Below are 12 crystals of space group Pmn2_1 that contain nitrogen. For each one, the table gives shear modulus and lattice parameter c. The values come from PET-MAD-S 1.6 calculations in UPET.

| crystal | shear modulus (GPa) | c (Å) |
|---|---|---|
| Li2AlCuN2 | 76.22 | 4.72 |
| VWCN | 230.63 | 4.91 |
| HfTiN | 113.39 | 4.96 |
| RuWCN | 59.97 | 4.98 |
| GaAlN2 | 118.66 | 5.09 |
| TaWCN | 193.65 | 5.10 |
| ZrTiN | 109.77 | 5.19 |
| HfWCN | 199.11 | 5.20 |
| Nb4CN3 | 185.60 | 5.21 |
| GaBSbN | 76.85 | 5.76 |
| SiCN2 | 156.32 | 6.10 |
| Ca6AsPN2 | 42.32 | 6.65 |

There is no clear link between shear modulus and lattice parameter c in these data. The shear modulus of Li2AlCuN2 is 76.22 GPa. For GaBSbN, it is 76.85 GPa, nearly the same. But the lattice parameter c values are 4.72 Å and 5.76 Å. The lattice parameter c ranges from 4.72 Å for Li2AlCuN2 to 6.65 Å for Ca6AsPN2.